With PBE0@PBE in GPAW, the minimum direct gaps were calculated for 12 crystals that contain aluminium. The table collects the results. Before these calculations, the crystal structures had been relaxed with PBE. Of the listed quantities, only the mean atomic mass is not a calculated result, since the formula fixes it.

```
crystal     structure  minimum direct gap (eV)  mean atomic mass (u)
InAlSb2           R3m                      1.4                 96.33
Al3SbAs2         P3m1                      1.9                 58.76
AlAs         wurtzite                      3.1                 50.95
Y4AlGa3N8         P-4                      3.7                 43.99
Al3BiO6            R3                      4.8                 38.59
Al2Ga3InN6       P3m1                      2.8                 38.50
Al6GaBP8        P-42m                      2.7                 30.64
Al2S3            P6_1                      5.0                 30.03
Al3BP4             Cm                      2.2                 26.96
ZnAl2O4        spinel                      6.4                 26.19
AlN          wurtzite                      6.0                 20.49
Mg2Al2O5          P-1                      5.8                 20.29
```

At the top end of the minimum direct gap range stands ZnAl2O4 with 6.4 eV. The bottom end is InAlSb2 with 1.4 eV. Across the table, a smaller minimum direct gap is mostly found in crystals whose mean atomic mass is higher. Against this tendency, Y4AlGa3N8 has a higher mean atomic mass than Al3BP4 (43.99 u against 26.96 u) but a larger minimum direct gap (3.7 eV against 2.2 eV). Of the entries, 3 contain oxygen. Their mean minimum direct gap is 5.7 eV, while the remaining crystals average 3.2 eV. Calculations of this kind do not show whether all of these crystals can be made. Some of them exist only on paper.